Calculated density, maximum zone-centre phonon frequency without LO shift and minimum optical phonon frequency of crystals that contain chromium

This section collects density, maximum zone-centre phonon frequency without LO shift and minimum optical phonon frequency for 12 crystals that contain chromium. All values are my own PET-OMat-S results from UPET.

| crystal | structure | density (g/cm³) | max. phonon at Γ, no LO shift (cm⁻¹) | min. optical phonon at Γ (cm⁻¹) |
|---|---|---|---|---|
| CrP2 | P6/mmm | 4.74 | 147.06 | -177.84 |
| TiCrRu2N2 | P4mm | 8.18 | 625.49 | -208.52 |
| ZrVCr4C4 | C2/m | 6.29 | 698.40 | 126.98 |
| CrFePd2P2 | P-62m | 7.70 | 396.48 | -38.53 |
| HfVCr4C4 | C2/m | 7.75 | 709.65 | 123.52 |
| MnCrAlSb | P2_1 | 6.76 | 341.64 | 97.47 |
| NbCrSi4N6 | P-3m1 | 5.14 | 714.49 | -162.39 |
| Ti2CrN3 | C2/m | 5.65 | 600.27 | -27.02 |
| CrWN2 | P-3m1 | 11.71 | 608.14 | -127.64 |
| VCr2N3 | P-3m1 | 6.23 | 563.47 | 107.28 |
| ZrHfCr4N6 | P3m1 | 7.86 | 569.19 | -60.26 |
| Na4CrPtF12 | R-3m | 3.75 | 668.48 | -128.51 |

There is no evident tendency linking density and minimum optical phonon frequency among these entries. Although the density of CrFePd2P2 (7.70 g/cm³) is close to that of HfVCr4C4 (7.75 g/cm³), their values of minimum optical phonon frequency, -38.53 cm⁻¹ and 123.52 cm⁻¹, are well separated. Taking only the 3 crystals that contain vanadium, the mean minimum optical phonon frequency is 119.26 cm⁻¹, compared with -92.58 cm⁻¹ for all other entries. Negative values in the phonon frequency table stand for imaginary frequencies. Where one appears, I take it to mean that the structure is unstable as given.